Distance to the site's neighbours and change in volume per atom of point defects in crystals that contain indium

Listed here are 16 point defects in crystals that contain indium, each with its distance to the site's neighbours and change in volume per atom as calculated in VASP 6.6.1 at the PBEsol level.

\begin{tabular}{lrrrr}
\hline
crystal & crystal structure & defect & mean distance to neighbours (Å) & change in volume (\%) \\
\hline
La2InRu6Si3 & Pmm2 & Sr-doped, cell of 24 atoms & 3.465 & 0.075 \\
AlIn2Sb2As & P3m1 & Pb-doped, +2\% biaxial strain in the (0001) plane, cell of 24 atoms & 2.875 & 0.960 \\
InAu2Bi & P-6m2 & 25\% Ag & 2.870 & -1.411 \\
In7Pt3 & Im-3m & 7.14\% Ga & 2.817 & -1.540 \\
Al3In5AsP7 & Cm & 20\% Pb & 2.710 & 2.330 \\
In4SbAs3 & P-43m & 6.25\% Cd & 2.664 & -0.309 \\
In2Au & antifluorite & Si-doped, cell of 24 atoms & 2.661 & -1.364 \\
InPd2Sb & P4/mmm & 12.5\% Al & 2.642 & -1.319 \\
Al3In2As5 & Imm2 & 20\% Ge & 2.587 & 0.637 \\
Al3In2AsP4 & Imm2 & 25\% Si & 2.560 & 1.992 \\
CuInS2 & P6\_3/mmc & Ge-doped, cell of 32 atoms & 2.557 & -1.139 \\
Ga5InSb4As2 & P3m1 & Si-doped, cell of 36 atoms & 2.453 & -0.675 \\
InH2F & P4/mmm & S-doped, cell of 32 atoms & 2.424 & -1.344 \\
Ga5InAs5P & P3m1 & Si-doped, cell of 36 atoms & 2.385 & -0.314 \\
Sc3AlInN5 & I4mm & 10\% C & 2.284 & 1.160 \\
AlIn3N4 & R3m & O-doped, cell of 32 atoms & 2.191 & 0.669 \\
\hline
\end{tabular}

The distance to the site's neighbours ranges from 2.191 Å for O-doped AlIn3N4 up to 3.465 Å for Sr-doped La2InRu6Si3. No clear trend links the change in volume per atom to the distance to the site's neighbours in the data shown here.